## Calculated electron affinity and ionisation energy for single layers

Here are 11 single layers with their electron affinity and ionisation energy. These values come from HSE06@PBE calculations run in GPAW 26.7.0. The crystal structures were relaxed beforehand with rev-vdW-DF2, not with the method used for these values.

| crystal | electron affinity (eV) | ionisation energy (eV) |
|---|---|---|
| Sn4TeSe2S | 3.26 | 4.3 |
| Sn2AsBr | 4.42 | 5.3 |
| ZnCl2 | 2.84 | 8.9 |
| SnS | 2.81 | 4.9 |
| GeSe | 3.14 | 4.7 |
| BP | 3.98 | 5.4 |
| InB2N3 | 1.73 | 6.1 |
| GeBiSbTe4 | 3.95 | 5.2 |
| Sb2Se3 | 4.16 | 5.5 |
| Si3H | 3.45 | 5.0 |
| MoTe2 | 3.32 | 5.0 |

If you compare the electron affinity column with the ionisation energy column, there is no clear pattern between them in this set. The largest electron affinity in the table belongs to Sn2AsBr (4.42 eV). The smallest belongs to InB2N3 (1.73 eV).